Computed volume per atom and formation energy of selected crystals of three elements

Calculations with SevenNet-l3i5 in SevenNet 0.13.0 supplied the volume per atom and formation energy shown below for 9 crystals of three elements. The mean atomic mass is not a calculated result but follows directly from the formula.

| crystal | structure | volume per atom (Å³) | formation energy (eV/atom) | mean atomic mass (u) |
|---|---|---|---|---|
| MgGa2O4 | Imma | 10.51 | -2.1359 | 32.5 |
| GaCuO2 | R-3m | 11.35 | -1.3303 | 41.3 |
| MgTi2O5 | Cmc2_1 | 11.70 | -2.9808 | 25.0 |
| LuScN2 | P4/mmm | 12.53 | -1.9009 | 62.0 |
| K6SO5 | P31m | 20.73 | -1.0456 | 28.9 |
| Sc6CoTe2 | P-62m | 21.72 | -0.6823 | 64.9 |
| LaAl2Ge2 | P-3m1 | 22.83 | -0.4839 | 67.6 |
| CoAuSn8 | C222 | 24.53 | -0.0927 | 120.6 |
| RbAgSe | half-Heusler | 31.80 | -0.3929 | 90.8 |

At one end of the range stands CoAuSn8, with a formation energy of -0.0927 eV/atom. At the other stands MgTi2O5, with -2.9808 eV/atom. A higher formation energy generally goes with a larger volume per atom in this table, with some exceptions. One exception is MgGa2O4: its formation energy of -2.1359 eV/atom is higher than the -2.9808 eV/atom of MgTi2O5, but its volume per atom, 10.51 Å³, is smaller than that of MgTi2O5, 11.70 Å³. A mean formation energy of -1.8731 eV/atom is found for the 4 crystals that contain oxygen, and one of -0.7105 eV/atom for the remainder.